### Results for sheets that contain sulfur: minimum direct gap and mean nearest-neighbour distance

The table lists the minimum direct gap and mean nearest-neighbour distance of 9 sheets that contain sulfur, calculated with PBEsol in VASP.

| crystal | minimum direct gap (eV) | mean nearest-neighbour distance (Å) |
|---|---|---|
| YTa2BiS4O4 | 1.73 | 2.1984 |
| Ge2SeS3 | 0.25 | 2.4230 |
| GeSnS2 | 1.55 | 2.4614 |
| Ti2Se3S | 0.38 | 2.4776 |
| Pt2SnTeSe3S2 | 1.35 | 2.4776 |
| TiSnSe2S2 | 0.97 | 2.4927 |
| In4Te2SeS | 0.97 | 2.6905 |
| Sc2Sb2Te5S | 0.84 | 2.7619 |
| InBi3Te4SeS | 1.03 | 2.8951 |

There is no clear relation between mean nearest-neighbour distance and minimum direct gap in this table. Averaged over the 6 crystals that contain selenium, the minimum direct gap is 0.82 eV, against 1.37 eV for the rest. For GeSnS2 and Ti2Se3S the mean nearest-neighbour distance nearly matches (2.4614 Å, 2.4776 Å), while the minimum direct gap clearly does not (1.55 eV, 0.38 eV). YTa2BiS4O4 marks the upper end of the minimum direct gap range with 1.73 eV, and Ge2SeS3 the lower end with 0.25 eV.